For 6 crystals that contain bismuth we collect here the effective electron mass and band gap, obtained from calculations with PBE in GPAW.

| crystal | structure | electron mass (mₑ) | band gap (eV) |
|---|---|---|---|
| TaBiSe4 | I4_1/amd | 2.82 | 2.4 |
| NbBiO4 | Pmn2_1 | 1.83 | 3.3 |
| Zr2Rh2BiSb | R3m | 1.68 | 1.1 |
| Cu2BiSbS4 | P2_1/m | 0.49 | 0.5 |
| Tl3BiSe3 | R3m | 0.42 | 1.0 |
| TaBiSe4 | C2/c | 0.37 | 0.5 |

There is a general tendency for the band gap to be larger where the effective electron mass is larger. A counterexample is provided by TaBiSe4 (I4_1/amd) and NbBiO4. With an effective electron mass of 2.82 mₑ, TaBiSe4 (I4_1/amd) lies above NbBiO4 at 1.83 mₑ, but its band gap, at 2.4 eV, is smaller than the 3.3 eV found for NbBiO4.

As a rule, the band gaps from PBE fall below those found in measurements.